### Sheets that contain selenium compared by minimum direct gap, layer spacing, interlayer binding energy and mean nearest-neighbour distance

Calculations with LDA in GPAW gave the minimum direct gap, layer spacing, interlayer binding energy and mean nearest-neighbour distance of the 14 sheets that contain selenium in this table.

```
crystal,form,minimum direct gap (eV),layer spacing (Å),binding energy of the two layers (J/m²),mean nearest-neighbour distance (Å)
WSeS,"turned 180°, S over Se",1.24,6.9080,0.087,2.4262
MoSe2,"turned 180°, Se over Se",1.63,7.0551,0.091,2.4983
Bi2Te2Se,"turned 180°, Te over Te",0.77,10.9118,0.107,3.0122
BiAsTeSe2,"turned 180°, Te over Se",0.70,10.3510,0.119,2.7977
Ga2SeS,"turned 180°, S over a hollow",1.77,7.7063,0.138,2.3844
GaSe,"parallel, Se over Ga",1.61,7.8624,0.145,2.4292
WSe2,"turned 180°, Se over a hollow",1.73,6.5637,0.152,2.5069
HfSeS,"parallel, S over Hf",1.35,6.0346,0.153,2.5514
GaInSe2,"parallel, Se over Ga",1.16,8.0273,0.155,2.5285
In2SeS,"parallel, S over In",1.24,8.0137,0.165,2.5539
InSe,"turned 180°, Se over a hollow",1.08,8.0651,0.173,2.6136
GeSe,"parallel, Ge over Ge",1.85,4.3730,0.211,2.5140
WTeSe,"parallel, Se over W",1.09,6.6351,0.220,2.5735
Sb2TeSe2,"turned 180°, Se over Se",0.38,9.6182,0.264,2.8731
```

The minimum direct gap ranges from 0.38 eV for Sb2TeSe2 to 1.85 eV for GeSe. As a tendency, the mean nearest-neighbour distance is smaller where the minimum direct gap is larger. The tendency does not hold for GeSe against WSeS. With a minimum direct gap of 1.85 eV against 1.24 eV, GeSe still has a mean nearest-neighbour distance of 2.5140 Å, which is larger than the 2.4262 Å of WSeS. The 4 crystals that contain tellurium have a mean minimum direct gap of 0.73 eV, the others one of 1.47 eV.